### Results for crystals that contain sulfur: band gap and bulk modulus

The following 8 crystals that contain sulfur are shown with band gap and bulk modulus. The calculations used PBEsol and were run in Quantum ESPRESSO 7.5.

```
crystal    structure  band gap (eV)  bulk modulus (GPa)
NbS          WC type           0.00                 199
FeS2            Pa-3           0.25                 183
FeSeS       P2_12_12           0.48                 150
AuIrS2          R-3m           0.95                 134
Sc4S3N         Pm-3m           0.00                 127
AlAgS2          P3m1           1.77                  88
Zn3CdSeS3         Pm           1.50                  71
NaScS2          R-3m           1.56                  56
```

Most pairs of crystals follow one pattern. The one with the higher bulk modulus has the smaller band gap. This does not hold for FeSeS and Sc4S3N. FeSeS has the higher bulk modulus of the two, 150 GPa against 127 GPa. Its band gap of 0.48 eV is larger than the 0.00 eV of Sc4S3N.